**Calculated distance to the site's neighbours and change in volume per atom of point defects in crystals that contain selenium**

The table below lists the distance to the site's neighbours and change in volume per atom of 11 point defects in crystals that contain selenium, as calculated with MACE-MPA-0 in MACE 0.3.16.

```
crystal     crystal structure                      defect  mean distance to neighbours (Å)  change in volume (%)
OsSe2                    Pa-3  Bi-doped, cell of 24 atoms                           2.6433                  2.39
CdCu2SnSe4              I-42m  Sb-doped, cell of 32 atoms                           2.7270                  0.88
Zn2CdSe3                 P3m1  Cl-doped, cell of 24 atoms                           2.6677                  0.39
LaY3Se4                 Pm-3m                    12.5% Sr                           2.9226                  0.24
Bi2SeO2                I4/mmm  Cl-doped, cell of 25 atoms                           3.5834                 −0.63
ThSeO                  P4/nmm   S-doped, cell of 24 atoms                           3.2379                 −0.67
Cd3Te2Se                 C222  Ga-doped, cell of 24 atoms                           2.7736                 −0.71
Pb5Te3Se2                R-3m  In-doped, cell of 30 atoms                           2.9868                 −0.96
Cu2GeSe3                 Imm2   S-doped, cell of 30 atoms                           2.2784                 −1.16
NiAsSe                  P2_13   N-doped, cell of 24 atoms                           2.1797                 −2.97
YHSe                    P-6m2   N-doped, cell of 24 atoms                           2.8603                 −4.05
```

The change in volume per atom ranged from −4.05 % for N-doped YHSe to 2.39 % for Bi-doped OsSe2. The change in volume per atom and the distance to the site's neighbours did not appear to be related in any clear way for these crystals.